### Computed density of states near the Fermi level, change in volume per atom and distance to the site's neighbours of selected point defects in crystals that contain nickel

For 15 point defects in crystals that contain nickel, the density of states near the Fermi level, change in volume per atom and distance to the site's neighbours were calculated in VASP 6.6.1 with r2SCAN. The results are tabulated here.

| crystal | crystal structure | defect | DOS within 0.4 eV of the Fermi level (states/eV per atom) | change in volume (%) | mean distance to neighbours (Å) |
|---|---|---|---|---|---|
| NiPtSi2 | P4mm | Fe-doped, cell of 32 atoms | 0.19 | -1.962 | 2.333 |
| Ni4Si3Ge | Amm2 | 16.7% Al | 0.22 | 0.364 | 2.404 |
| CoNi3Si8 | I4/mmm | Sb-doped, cell of 24 atoms | 0.22 | 4.458 | 2.438 |
| Co2NiSi6 | P-3m1 | 12.5% Fe | 0.28 | 0.160 | 2.292 |
| TiCoNiSi6 | P3m1 | 16.7% Ga | 0.33 | 2.677 | 2.581 |
| NiSi | P2_13 | 25% Au | 0.36 | 15.359 | 2.573 |
| Al4CoNi3 | Pmmm | 8.33% Ag | 0.42 | 2.860 | 2.588 |
| Al2CoNi4Si3 | Amm2 | 25% Ag | 0.44 | 15.085 | 3.093 |
| Al3InNi4 | Im-3m | Sn-doped, cell of 32 atoms | 0.44 | 0.006 | 2.527 |
| NiSbS | P2_13 | 12.5% Pb | 0.45 | 0.435 | 2.654 |
| Ni3Si | Cu3Au type | Bi-doped, cell of 32 atoms | 0.58 | 3.853 | 2.595 |
| Al3Ni2 | R-3m | 7.14% Pd | 0.63 | 1.136 | 2.679 |
| Ni2Ir3RuSi3 | P3m1 | Ag-doped, cell of 36 atoms | 0.65 | 1.046 | 2.689 |
| TiInNi2 | Heusler | 25% Hf | 0.72 | 2.021 | 2.698 |
| Ni3Ge | Cu3Au type | 25% Ga | 0.79 | 0.026 | 2.502 |

Range of the density of states near the Fermi level: from 0.19 states/eV per atom for Fe-doped NiPtSi2 to 0.79 states/eV per atom for Ni3Ge with 25% Ga. A higher density of states near the Fermi level mostly goes with a larger distance to the site's neighbours in this table. Compare Ni3Ge with 25% Ga and Al2CoNi4Si3 with 25% Ag: density of states near the Fermi level 0.79 states/eV per atom against 0.44 states/eV per atom, distance to the site's neighbours 2.502 Å against 3.093 Å. Despite the higher density of states near the Fermi level, Ni3Ge with 25% Ga has the smaller distance to the site's neighbours. Averaged over the 9 crystals that contain silicon, the density of states near the Fermi level is 0.36 states/eV per atom. Averaged over the others, it is 0.57 states/eV per atom.